Calculated values of mean nearest-neighbour distance and density are given below for 9 crystals of space group C2/m that contain oxygen. All were obtained with r2SCAN+D3(BJ) using VASP 6.6.1.

| crystal | mean nearest-neighbour distance (Å) | density (g/cm³) |
|---|---|---|
| GeSnO3 | 1.93 | 5.8 |
| H4C9N2O | 1.20 | 1.7 |
| Sb2S2O | 2.28 | 4.9 |
| ZrMo2O8 | 1.79 | 4.3 |
| MnH4Cl2O2 | 1.37 | 2.4 |
| In2Ge2O7 | 1.83 | 5.6 |
| Sb2AsO2 | 2.09 | 5.8 |
| Bi2Te2O | 2.81 | 8.3 |
| HfMo2O8 | 1.79 | 5.2 |

Where the density is higher, the mean nearest-neighbour distance is, as a rule, larger too. Against this trend, the mean nearest-neighbour distance of GeSnO3 (1.93 Å) is smaller than that of Sb2S2O (2.28 Å), even though the density of GeSnO3 (5.8 g/cm³) is higher than that of Sb2S2O (4.9 g/cm³). The density ranges from 1.7 g/cm³ for H4C9N2O to 8.3 g/cm³ for Bi2Te2O.